# Crystals of three elements and their mean nearest-neighbour distance, formation energy and density

I ran rev-vdW-DF2 calculations in VASP 6.6.1 for 10 crystals of three elements. The table gives their mean nearest-neighbour distance, formation energy and density. Unlike the other columns, the mean atomic mass is fixed by the formula.

\begin{tabular}{lrrrrr}
\hline
crystal & structure & mean nearest-neighbour distance (Å) & formation energy (eV/atom) & density (g/cm³) & mean atomic mass (u) \\
\hline
Re4Se5S3 & Cm & 2.450 & -0.288 & 8.7 & 103 \\
CrPt3Se8 & P2/m & 2.522 & -0.384 & 8.5 & 106 \\
NbReTe4 & P3m1 & 2.759 & -0.052 & 8.4 & 132 \\
HfTaSe4 & P2/m & 2.623 & -1.047 & 8.1 & 113 \\
PtSnSe4 & P2/m & 2.578 & -0.378 & 7.5 & 105 \\
TiPtSe4 & P2/m & 2.550 & -0.681 & 7.1 & 93 \\
ZrPbS3 & R3m & 2.614 & -1.182 & 5.3 & 79 \\
GeSnO2 & Pmn2\_1 & 2.020 & -1.314 & 5.1 & 56 \\
SrSiS3 & R3m & 2.588 & -0.749 & 3.4 & 42 \\
ScHO2 & Cmc2\_1 & 1.544 & -2.768 & 3.1 & 19 \\
\hline
\end{tabular}

Crystals with a higher formation energy mostly have a higher density as well. It is a tendency, not a strict rule. Compare TiPtSe4 with HfTaSe4. TiPtSe4 has the higher formation energy of the two, -0.681 eV/atom against -1.047 eV/atom. Its density is still lower, 7.1 g/cm³ against 8.1 g/cm³. The formation energy ranges from -2.768 eV/atom for ScHO2 to -0.052 eV/atom for NbReTe4.